# Crystals of space group P-3m1 and their c-axis Drude plasma energy and electron mean free path at 300 K

The table contains 9 crystals of space group P-3m1. For each crystal it shows the c-axis Drude plasma energy and electron mean free path at 300 K, calculated with r2SCAN in the unnamed code.

```
crystal   c-axis Drude plasma energy (eV)  electron mean free path at 300 K (nm)
VMoC2                                4.76                                    1.8
Ti3C2                                2.35                                    4.9
La3Sb2S                              2.25                                    7.0
In3Ir2                               4.21                                    7.0
Y3Sb2S                               2.48                                    7.5
AuPdSn2                              6.35                                    9.6
W2Mo                                 7.91                                   16.5
Al3NiCu2                             6.41                                   23.2
Ir3Si2                               5.96                                   34.8
```

- The electron mean free path at 300 K is longest for Ir3Si2, at 34.8 nm, and shortest for VMoC2, at 1.8 nm.
- In general, the electron mean free path at 300 K is longer where the c-axis Drude plasma energy is higher, although there are exceptions.
- Compare VMoC2 and La3Sb2S. VMoC2 has the higher c-axis Drude plasma energy, 4.76 eV against 2.25 eV. Its electron mean free path at 300 K, however, is shorter: 1.8 nm against 7.0 nm.
- The c-axis Drude plasma energy of AuPdSn2 is 6.35 eV and that of Al3NiCu2 is 6.41 eV, almost the same. Their electron mean free paths at 300 K, 9.6 nm and 23.2 nm, differ clearly.